Table 1 lists the Poisson's ratio and elastic constant C12 of 10 crystals that contain oxygen, calculated at the PBE level with the unnamed code.

| crystal | structure | Poisson's ratio | C12 (GPa) |
|---|---|---|---|
| HgReO3 | cubic perovskite | 0.3535 | 158.6 |
| CO2 | P4_12_12 | 0.1082 | 23.3 |
| Zr3NbO8 | I4/mmm | 0.3192 | 118.0 |
| ZnO | zinc blende | 0.3565 | 115.4 |
| CsTe2O6 | R-3m | 0.2298 | 52.0 |
| Sr3LiNbO6 | R-3c | 0.2803 | 74.0 |
| MnO | R-3m | 0.3633 | 129.1 |
| NaLaZr2O6 | P4/mmm | 0.2937 | 63.1 |
| Zn4SiGeSn2O12 | R3 | 0.2979 | 148.8 |
| GaInO3 | R32 | 0.3235 | 150.1 |

- MnO shows the highest Poisson's ratio in the set, 0.3633, and CO2 the lowest, 0.1082.
- Crystals with a higher Poisson's ratio tend to have a higher elastic constant C12 as well.
- Exceptions do occur. ZnO has a higher Poisson's ratio than Zn4SiGeSn2O12 (0.3565 against 0.2979), yet its elastic constant C12 is lower (115.4 GPa against 148.8 GPa).
- Similar Poisson's ratios do not guarantee similar elastic constants C12: NaLaZr2O6 and Zn4SiGeSn2O12 have Poisson's ratios of 0.2937 and 0.2979 but elastic constants C12 of 63.1 GPa and 148.8 GPa.